Computed values of band gaps in crystals of space group I4mm that contain oxygen

The workflow computed band gaps for 18 crystals of space group I4mm that contain oxygen. It used r2SCAN as the method and VASP as the program. The results are collected in the following table. Mean atomic masses are taken from the chemical formulas. They are not outputs of the calculations.

| crystal | band gap (eV) | mean atomic mass (u) |
|---|---|---|
| SrMgTi2O6 | 3.0 | 30 |
| VMoO5 | 0.0 | 32 |
| Mg2ZnSnO4 | 2.2 | 37 |
| ZrMoO5 | 1.2 | 38 |
| NbMoO5 | 0.0 | 38 |
| WSiO5 | 2.0 | 42 |
| VWO5 | 0.0 | 45 |
| Ba3SrNb2Al2O12 | 0.7 | 47 |
| Sr3ZrRuO7 | 0.0 | 47 |
| SrTi2PbO6 | 2.4 | 49 |
| SrMn2BiO6 | 0.0 | 50 |
| TaNbO5 | 1.7 | 51 |
| SrLaGaO4 | 3.8 | 51 |
| W3MoO12 | 0.7 | 52 |
| HfCdCu2O4 | 0.0 | 60 |
| HfWO5 | 1.9 | 63 |
| BaAl2Pb3Bi2O12 | 0.0 | 71 |
| HfTiPb2O6 | 2.6 | 74 |

In this table, the mean atomic mass and the band gap show no clear relation.